The table lists the density of states near the Fermi level and maximum atomic spin moment of 7 point defects in crystals that contain iron, calculated with rVV10 in the unnamed code.

| crystal | crystal structure | defect | DOS within 0.4 eV of the Fermi level (states/eV per atom) | max. spin moment of an atom (μB) |
|---|---|---|---|---|
| Mg2FeBr5Cl | P3m1 | Mg vacancy (next to 6 Br), cell of 35 atoms | 0.5 | 3.5 |
| NbFeS4 | P-6m2 | H interstitial, cell of 25 atoms | 0.7 | 1.7 |
| FeTe | P4/nmm | Fe-on-Te antisite, cell of 32 atoms | 0.7 | 2.9 |
| Cr2FeAuTe6 | R3 | Cr vacancy (7-fold site), cell of 29 atoms | 0.7 | 2.9 |
| FeI2 | CdI2 type | H interstitial, cell of 28 atoms | 0.9 | 3.4 |
| MnFePd6 | Fm-3m | Pd-on-Mn antisite, cell of 32 atoms | 1.0 | 3.9 |
| Fe3Re | P6_3/mmc | 16.7% Cd | 1.2 | 1.0 |

At 3.9 μB, the maximum atomic spin moment of the Pd-on-Mn antisite in MnFePd6 is the largest in the table. The smallest is that of Fe3Re with 16.7% Cd, at 1.0 μB. The maximum atomic spin moment and the density of states near the Fermi level show no clear relation in this table.